# Comparing point defects in crystals that contain indium by maximum shift of a host atom, outward shift of the neighbours and defect formation energy

Below you will find 10 point defects in crystals that contain indium. Their maximum shift of a host atom, outward shift of the neighbours and defect formation energy were calculated with SevenNet-0, and SevenNet was the program used.

| crystal | crystal structure | defect | max. shift of a host atom (Å) | mean outward shift of neighbours (Å) | defect formation energy (eV) |
|---|---|---|---|---|---|
| Al3InO6 | R3 | Al vacancy (site 2 of 3), cell of 39 atoms | 0.269 | 0.20 | 11.31 |
| Al3In2P5 | R3m | Al vacancy (site 2 of 3), cell of 29 atoms | 0.436 | -0.26 | 3.85 |
| Al5InAs3P3 | Cm | Al-on-P antisite (site 1 of 3), cell of 24 atoms | 0.234 | 0.13 | 2.38 |
| AlGa2InO6 | R3 | In-on-Ga antisite (site 2 of 2), cell of 40 atoms | 0.142 | 0.11 | 1.22 |
| GaInSbP | P3m1 | P-on-In antisite, −2.4% biaxial strain in the (0001) plane, cell of 36 atoms | 0.231 | -0.21 | 0.90 |
| AlInSbN | P3m1 | Sb-on-In antisite (3-fold site), cell of 32 atoms | 0.152 | 0.06 | 0.89 |
| In4SbAs2P | P3m1 | Sb-on-As antisite (site 1 of 2), cell of 32 atoms | 0.146 | 0.12 | 0.36 |
| In3SbAsP | Pm | P-on-As antisite (site 2 of 2), cell of 24 atoms | 0.072 | -0.07 | 0.13 |
| Ga2In3As5 | Cm | Ga-on-In antisite (site 3 of 3), cell of 30 atoms | 0.141 | -0.14 | -0.21 |
| GaIn4As5 | R3m | Ga-on-In antisite (site 1 of 4), cell of 30 atoms | 0.150 | -0.14 | -0.21 |

As a general pattern, the maximum shift of a host atom tends to be larger where the defect formation energy is higher. Some crystals may not follow it. Exceptions do occur, such as the In-on-Ga antisite in AlGa2InO6 compared with the Sb-on-In antisite in AlInSbN. With 1.22 eV against 0.89 eV, the In-on-Ga antisite in AlGa2InO6 has the higher defect formation energy, but its maximum shift of a host atom (0.142 Å) is smaller than that of the Sb-on-In antisite in AlInSbN (0.152 Å). The largest maximum shift of a host atom belongs to the Al vacancy in Al3In2P5, at 0.436 Å. At the other end sits the P-on-As antisite in In3SbAsP, whose maximum shift of a host atom of 0.072 Å is the smallest in the table. If we average separately, the 5 crystals that contain aluminium reach a mean maximum shift of a host atom of 0.247 Å, and the rest reach 0.148 Å.

A note on the defects: they are neutral, and their energies are for atoms exchanged with the pure elements.